### Band gap and surface energy of films with (10-10) faces

We calculated the band gap and surface energy of 8 films with (10-10) faces with WC in SIESTA. The results are collected in the table below.

| crystal | crystal structure | film | band gap (eV) | surface energy (J/m²) |
|---|---|---|---|---|
| HgS(10-10) | wurtzite | 10.8 Å | 0.8 | 0.280 |
| CdSe(10-10) | wurtzite | 14.9 Å | 1.2 | 0.344 |
| ZnS(10-10) | wurtzite | 9.8 Å | 2.6 | 0.552 |
| Na2LiF3(10-10) | P-3m1 | 5.5 Å | 5.9 | 0.703 |
| NiTe(10-10) | NiAs type | 10.3 Å | 0.0 | 0.789 |
| MnBi(10-10) | NiAs type | 3.7 Å | 0.0 | 0.828 |
| CuAuSn2(10-10) | P-3m1 | 7.3 Å | 0.0 | 0.993 |
| ZrN(10-10) | NiAs type | 8.2 Å | 0.0 | 2.493 |

When the crystals are compared by band gap, those with a larger band gap mostly have a lower surface energy. Compare Na2LiF3(10-10) and HgS(10-10). Na2LiF3(10-10) has the larger band gap, 5.9 eV against 0.8 eV. Its surface energy, however, is higher: 0.703 J/m² against 0.280 J/m².